### The density of states near the Fermi level, mean nearest-neighbour distance and Fermi velocity of crystals of two elements compared

The table below lists the density of states near the Fermi level, mean nearest-neighbour distance and Fermi velocity of 7 crystals of two elements, all calculated with WC in GPAW 26.7.0.

| crystal | structure | DOS within 0.2 eV of the Fermi level (states/eV per atom) | mean nearest-neighbour distance (Å) | mean Fermi velocity (×10⁵ m/s) |
|---|---|---|---|---|
| YHg | rock salt | 1.275 | 3.032 | 3.893 |
| LiAs | P4/mmm | 0.253 | 2.818 | 13.330 |
| PtBi | NiAs type | 0.463 | 2.812 | 9.162 |
| PdPt2 | P-3m1 | 1.897 | 2.759 | 3.483 |
| LaCu2 | P6/mmm | 0.621 | 2.686 | 5.355 |
| VH | rock salt | 0.792 | 1.957 | 3.034 |
| VN | zinc blende | 1.076 | 1.905 | 2.347 |

- There is a general tendency for the Fermi velocity to be higher in crystals whose mean nearest-neighbour distance is larger, even if not every pair follows it.
- One exception is YHg compared with PtBi. Its mean nearest-neighbour distance of 3.032 Å exceeds the 2.812 Å of PtBi, while its Fermi velocity of 3.893 ×10⁵ m/s is lower than the 9.162 ×10⁵ m/s of PtBi.
- The mean nearest-neighbour distance ranges from 1.905 Å for VN up to 3.032 Å for YHg.